Elastic constant C44, transverse speed of sound and mean nearest-neighbour distance of crystals of space group R-3m

The table lists elastic constant C44, transverse speed of sound and mean nearest-neighbour distance for 11 crystals of space group R-3m. All values were calculated with PET-MAD-S 1.6 in UPET 0.3.1.

| crystal | C44 (GPa) | transverse speed of sound (km/s) | mean nearest-neighbour distance (Å) |
|---|---|---|---|
| MgSn3C4N8 | 16.84 | 2.5 | 1.53 |
| TaAlC2 | 137.45 | 4.3 | 2.18 |
| Ta2AlC | 105.99 | 3.0 | 2.35 |
| Hf2GaC | 73.16 | 2.9 | 2.43 |
| MgSiAs2 | 49.22 | 3.2 | 2.60 |
| Zn2TeSe | 34.82 | 2.3 | 2.73 |
| LiYS2 | 22.11 | 3.1 | 2.73 |
| Cd2SeS | 34.04 | 2.2 | 2.76 |
| MgIn | 21.32 | 1.8 | 3.06 |
| Rb2KAu3Sb2 | 7.19 | 1.0 | 3.06 |
| Tl2BrCl | 12.67 | 0.9 | 3.25 |

Crystals with a larger mean nearest-neighbour distance mostly have a lower transverse speed of sound. The trend does not hold for MgSiAs2 and MgSn3C4N8. Although the mean nearest-neighbour distance of MgSiAs2 is larger (2.60 Å versus 1.53 Å), its transverse speed of sound is higher (3.2 km/s versus 2.5 km/s). Likewise, LiYS2 has a larger mean nearest-neighbour distance than Hf2GaC, 2.73 Å compared with 2.43 Å, while its transverse speed of sound is higher, with 3.1 km/s for LiYS2 and 2.9 km/s for Hf2GaC. The largest mean nearest-neighbour distance in the table belongs to Tl2BrCl, at 3.25 Å, and the smallest to MgSn3C4N8, at 1.53 Å.